The following table contains the calculated density of states near the Fermi level and work function for 8 films that contain carbon. All values were obtained with r2SCAN in the unnamed code. These calculations were performed on structures previously relaxed with LDA.

| crystal | crystal structure | film | DOS within 0.2 eV of the Fermi level (states/eV per atom) | work function (eV) |
|---|---|---|---|---|
| Ti5WC6(100) | C2/m | 12.8 Å | 0.205 | 4.0 |
| Ti6C5N(010) | C2/m | 9.0 Å | 0.391 | 4.0 |
| SiGe2C(11-20) | R3m | 8.8 Å | 0.263 | 4.6 |
| Hf4CN2(100) | I4/mmm | 6.7 Å | 0.438 | 2.8 |
| Si3Ge3Sn2C2(11-20) | R3m | 5.6 Å | 0.285 | 4.8 |
| ZrHfC(100) | Pmn2_1 | 8.3 Å | 0.605 | 3.1 |
| Nb2CN(10-10) | R-3m | 3.6 Å | 0.412 | 3.4 |
| TaNbC2(11-20) | P-6m2 | 11.0 Å | 0.278 | 3.9 |

- Of the crystals in the table, ZrHfC(100) had the highest density of states near the Fermi level (0.605 states/eV per atom) and Ti5WC6(100) the lowest density of states near the Fermi level (0.205 states/eV per atom).
- When the crystals were compared pairwise, the one with the larger work function usually had the lower density of states near the Fermi level.
- The trend was broken by Si3Ge3Sn2C2(11-20) and Ti5WC6(100): although the work function was larger for Si3Ge3Sn2C2(11-20) (4.8 eV) than for Ti5WC6(100) (4.0 eV), the density of states near the Fermi level of Si3Ge3Sn2C2(11-20) was higher, at 0.285 states/eV per atom against 0.205 states/eV per atom.